The table holds calculated volume per atom and formation energy. It covers 10 crystals of space group Pnma. The calculations used PBE in VASP 6.6.1. The mean atomic mass is taken directly from the formula.

```
crystal     mean atomic mass (u)  volume per atom (Å³)  formation energy (eV/atom)
DyFePb                    141.85                 22.48                       −0.07
CoPd2As                    86.67                 14.56                       −0.13
VGeP3                      43.30                 18.07                       −0.14
MnNiGe                     62.09                 13.02                       −0.24
ErInCo2Ni3                 82.29                 14.25                       −0.26
Pt2Ge                     154.26                 15.98                       −0.34
HoFeGe                     97.80                 17.86                       −0.51
VNiSi                      45.91                 12.21                       −0.59
HoNi2Ge                    88.74                 15.76                       −0.64
ErNiSn                    114.89                 19.98                       −0.67
```

There is no clear link between the mean atomic mass and the formation energy in these data. DyFePb has the highest formation energy in the table, −0.07 eV/atom. ErNiSn has the lowest formation energy, −0.67 eV/atom. Split the table. The 5 crystals that contain nickel average −0.48 eV/atom in formation energy. The others average −0.24 eV/atom.